Computed mean nearest-neighbour distance, density, band gap and formation energy for crystals of space group P3m1 that contain selenium

The table that follows reports the mean nearest-neighbour distance, density, band gap and formation energy of 8 crystals of space group P3m1 that contain selenium, each calculated with vdW-DF-C09 in SIESTA.

```
crystal     mean nearest-neighbour distance (Å)  density (g/cm³)  band gap (eV)  formation energy (eV/atom)
Al4Te2SeS                                2.5418            3.637           0.86                      −0.560
Pb2TeSe                                  3.0655            6.613           0.83                      −0.275
MoSnSe4                                  2.6455            6.409           0.00                      −0.308
ReMoSe2S2                                2.4524            7.549           0.00                      −0.600
VWTe2SeS                                 2.5519            7.724           0.00                      −0.479
ZrGaIn7Se7                               2.6556            5.666           0.00                      −0.393
ZrWSe4                                   2.6211            7.394           0.00                      −0.785
GaIn2Se4                                 2.6088            5.235           0.00                      −0.474
```

The values of the mean nearest-neighbour distance span from 2.4524 Å, found for ReMoSe2S2, to 3.0655 Å, found for Pb2TeSe. As a rule, though not without exceptions, a higher formation energy goes along with a larger mean nearest-neighbour distance in this set. An exception is Al4Te2SeS: its formation energy is higher than that of ZrWSe4 (−0.560 eV/atom against −0.785 eV/atom), yet its mean nearest-neighbour distance is smaller (2.5418 Å against 2.6211 Å). It should be kept in mind that the calculations say nothing about whether each of these crystals can actually be made, and some are known only on paper.